## Calculated volume per atom, formation energy and net spin moment per atom of crystals that contain cobalt

This table gives calculated volume per atom, formation energy and net spin moment per atom for 10 crystals that contain cobalt. The method is PBE+U, and the calculations were done in VASP 6.6.1. The mean atomic mass is given for reference. It is derived from the formula, not computed.

```
crystal               volume per atom (Å³)  formation energy (eV/atom)  net moment per atom (μB)  mean atomic mass (u)
Eu2CoSn2O7 (P-42_1m)                 17.13                      -2.245                     1.414                 59.36
Mg2Nb2Co2O9 (P-3c1)                  11.17                      -2.610                     0.400                 33.09
Na4Co2O5 (P2_1/c)                    13.39                      -1.573                     0.000                 26.35
EuInCoSn3 (Cmmm)                     26.46                      -0.165                     1.188                113.64
Sc2CoBiO6 (Cc)                       13.09                      -2.603                     0.000                 45.38
AlCo2F9 (C2)                         13.39                      -2.739                     0.000                 26.32
La3CoSnO8 (Cmcm)                     15.18                      -2.942                     0.000                 55.57
Cs3CoO3 (P2_1/c)                     25.67                      -1.470                     0.571                 72.24
MgGaCoO4 (Imma)                      10.25                      -2.188                     0.000                 30.99
Fe2CoO4 (spinel)                     11.03                      -1.628                     1.000                 33.52
```

Taken as a group, the 3 crystals that contain tin have a mean net spin moment per atom of 0.867 μB. The remaining crystals have a mean of 0.282 μB. As a rule here, the mean atomic mass is higher in crystals whose net spin moment per atom is larger. Mg2Nb2Co2O9 and La3CoSnO8 go against this. Although Mg2Nb2Co2O9 has the larger net spin moment per atom of the two (0.400 μB and 0.000 μB), its mean atomic mass of 33.09 u is lower than the 55.57 u of La3CoSnO8.